# Crystals that contain bismuth, calculated band gap, density and volume per atom

Calculated band gap, density and volume per atom for 6 crystals that contain bismuth. Method PBE+D3(BJ), program Quantum ESPRESSO 7.5.

| crystal | band gap (eV) | density (g/cm³) | volume per atom (Å³) |
|---|---|---|---|
| BiCl3 (P-3) | 3.264 | 3.9 | 33.593 |
| BiBr3 (P-3) | 2.785 | 4.9 | 37.645 |
| Cs3Bi (Fm-3m) | 0.408 | 5.1 | 49.708 |
| BiI3 (P-3) | 2.394 | 5.4 | 45.117 |
| BiS2 (Pa-3) | 0.000 | 6.1 | 24.944 |
| Bi2TeSeS (R3m) | 0.206 | 7.6 | 28.672 |

Of all entries, BiCl3 has the largest band gap and BiS2 the smallest (3.264 eV and 0.000 eV). Where the band gap is larger, the density is mostly lower. BiI3 vs Cs3Bi: the band gap of BiI3 is larger (2.394 eV vs 0.408 eV), its density higher (5.4 g/cm³ vs 5.1 g/cm³). Contrary to the trend. Band gap along the group: BiCl3 3.264 eV, BiBr3 2.785 eV, BiI3 2.394 eV. Falling at every step.